The table below lists the effective electron mass and band gap of 14 crystals that contain magnesium, as calculated with PBE+D3(BJ) in GPAW. The geometries were not relaxed with the method used here but beforehand with PBE. The mean atomic mass needs no calculation of this kind, since it follows from the formula alone.

```
crystal     structure  electron mass (mₑ)  band gap (eV)  mean atomic mass (u)
Mg3HgS4          P3m1               0.210          1.338                    50
MgZn3S4            Cm               0.191          2.250                    44
MgZn3Te4           Cm               0.100          1.183                    91
Mg3ZnO4          Cmmm               0.299          3.202                    25
MgZnGe2O6        C2/c               0.312          2.425                    33
Ba4MgZnAs4       I222               0.375          0.725                    94
MgZn5O6            R3               0.188          1.130                    37
Mg4Te3Se         P3m1               0.203          1.972                    70
MgSO4            Cmcm               0.493          5.417                    20
MgZn2CdO4          P1               0.179          0.897                    41
MgZnCdSe3        P3m1               0.111          1.044                    73
MgZnSe2          P3m1               0.128          1.536                    62
MgZn2SeS2       I-4m2               0.167          1.884                    50
NaMgBO3          C2/c               0.465          3.646                    18
```

The largest band gap in the table belongs to MgSO4, at 5.417 eV, and the smallest to Ba4MgZnAs4, at 0.725 eV. There is a tendency for mean atomic mass and band gap to run in opposite directions: a higher mean atomic mass generally comes with a smaller band gap. An exception is Mg4Te3Se: its mean atomic mass is higher than that of MgZn5O6 (70 u against 37 u), yet its band gap is larger (1.972 eV against 1.130 eV). The 10 crystals that contain zinc have a mean band gap of 1.628 eV, the others one of 3.093 eV. It is worth remembering that PBE+D3(BJ) tends to give band gaps smaller than those found by measurement.